## Results for point defects in crystals that contain aluminium: maximum gap near the Fermi level and maximum atomic spin moment

Below are the maximum gap near the Fermi level and maximum atomic spin moment for 9 point defects in crystals that contain aluminium. I obtained every value from PBEsol calculations run in the unnamed plane-wave code.

| crystal | crystal structure | defect | max. gap near the Fermi level (eV) | max. spin moment of an atom (μB) |
|---|---|---|---|---|
| ZnAlGaO4 | Imma | Au-doped, cell of 28 atoms | 1.28 | 0.38 |
| ScAlN2 | P3m1 | N vacancy (next to 3 Al and 1 Sc), cell of 35 atoms | 1.44 | 0.10 |
| LaAlO3 | R-3c | 7.14% Ru | 1.95 | 0.60 |
| AlN | wurtzite | 6.25% Pb, +1% biaxial strain in the (0001) plane | 2.07 | 0.17 |
| CaAl2O4 | P2_1/m | Ag-doped, cell of 28 atoms | 3.33 | 0.41 |
| GaAlN2 | Cm | Ga vacancy, −1% biaxial strain in the (11-20) plane, cell of 31 atoms | 2.40 | 0.44 |
| AlPO4 | I-4 | Al-on-P antisite, −1.5% biaxial strain in the (001) plane, cell of 48 atoms | 5.17 | 0.37 |
| YAlO3 | R32 | 2.38% N | 2.94 | 0.52 |
| Sc2AlInO6 | R3 | In vacancy, cell of 39 atoms | 3.65 | 0.45 |

The maximum gap near the Fermi level ranges from 1.28 eV for Au-doped ZnAlGaO4 to 5.17 eV for the Al-on-P antisite in AlPO4. I see no clear relation between maximum atomic spin moment and maximum gap near the Fermi level in this table. For the 6 entries that contain oxygen, I get a mean maximum gap near the Fermi level of 3.05 eV. The other crystals give a mean of 1.97 eV.